Results on maximum atomic spin moments for crystals that contain iron

The table below lists the maximum atomic spin moments of 7 crystals that contain iron, as calculated with HSEsol in the unnamed code. Prior to these calculations, the crystal structures had been relaxed with LDA. The column for mean atomic mass requires no calculation, since it is determined by the formula.

```
crystal           structure  mean atomic mass (u)  max. spin moment of an atom (μB)
RbVFeO6                Imma                  32.0                             2.422
FeO                   I-4m2                  35.9                             3.031
BaFeO3     cubic perovskite                  48.2                             3.470
BaLaFe2O6             Fm-3m                  48.4                             3.688
LaFeO3     cubic perovskite                  48.6                             3.927
BiFeO3                  R3c                  62.6                             3.964
MnFe5Se6              P-3m1                  67.3                             4.095
```

The sequence of crystals is the same whether they are arranged by mean atomic mass or by maximum atomic spin moment.